## Crystals with the zinc-blende structure compared by band gaps

The table below lists the band gaps of 10 crystals with the zinc-blende structure, as calculated with PBE in PySCF. The geometries were not relaxed with the method used here but beforehand with PBEsol. The column for mean atomic mass is included for comparison. It is fixed by the formula rather than obtained from the calculations.

```
crystal  mean atomic mass (u)  band gap (eV)
BN                       12.4           4.54
AlN                      20.5           3.32
ZnO                      40.7           0.69
GaN                      41.9           1.74
InN                      64.4           0.00
InAs                     94.9           0.00
CdSe                     95.7           0.60
ZnTe                     96.5           1.32
SiPb                    117.6           0.00
HgSe                    139.8           0.00
```

On the whole, the band gap is smaller where the mean atomic mass is higher, though the tendency is not without exceptions. Compare ZnTe with InN. The mean atomic mass of ZnTe is 96.5 u, that of InN 64.4 u, and yet the band gap of ZnTe (1.32 eV) is larger than that of InN (0.00 eV).